For 8 crystals that contain germanium, the densities of states near the Fermi level listed here come from calculations with LAK, carried out in VASP 6.6.1. The structures themselves were not optimized in this step but had already been relaxed with r2SCAN. One column stands apart: the mean atomic mass is read off the formula, not obtained from the calculations.

```
crystal     structure  DOS within 0.2 eV of the Fermi level (states/eV per atom)  mean atomic mass (u)
Ta2SiGe          Immm                                                      0.413                 115.7
SiGe2C             Cm                                                      0.115                  46.3
GeSn             Imm2                                                      0.032                  95.7
NbGeSnC          P3m1                                                      0.603                  74.1
HfSi3Ge2C2         Pm                                                      0.057                  54.0
W2Ge3          I4/mmm                                                      0.472                 117.1
CoPtSiGe       Pmn2_1                                                      0.164                  88.7
Mo3Ge           Pm-3n                                                      0.481                  90.1
```

The density of states near the Fermi level and the mean atomic mass show no clear connection in this table. At one end of the range stands NbGeSnC, whose density of states near the Fermi level of 0.603 states/eV per atom is the highest here. At the other end is GeSn, with 0.032 states/eV per atom. The 4 crystals in the table that contain silicon have a mean density of states near the Fermi level of 0.187 states/eV per atom, compared with 0.397 states/eV per atom for the rest.